The following table gives calculated volume per atom, Debye temperature and elastic constant C44 for 10 crystals of three elements. The calculations used r2SCAN and were carried out in the unnamed code.

| crystal | structure | volume per atom (Å³) | elastic Debye temperature (K) | C44 (GPa) |
|---|---|---|---|---|
| Sc2InN3 | I4/mmm | 11.822 | 704.70 | 150.0 |
| BaSiO3 | cubic perovskite | 10.893 | 684.13 | 229.7 |
| NaTaO3 | cubic perovskite | 12.274 | 606.21 | 85.5 |
| LiTaO3 | cubic perovskite | 12.139 | 604.44 | 74.9 |
| BaGeO3 | cubic perovskite | 12.019 | 596.23 | 164.2 |
| SrTiO3 | R3m | 11.963 | 558.52 | 54.1 |
| Li2ZrF6 | P-31m | 10.949 | 497.94 | 52.7 |
| Li2NbF6 | P-31m | 10.687 | 440.14 | 46.5 |
| Li2HfF6 | P-31m | 10.860 | 426.08 | 53.2 |
| CdBiO3 | R3 | 14.411 | 292.43 | 33.8 |

Comparing the Debye temperature column with the volume per atom column, we find no clear pattern between the two.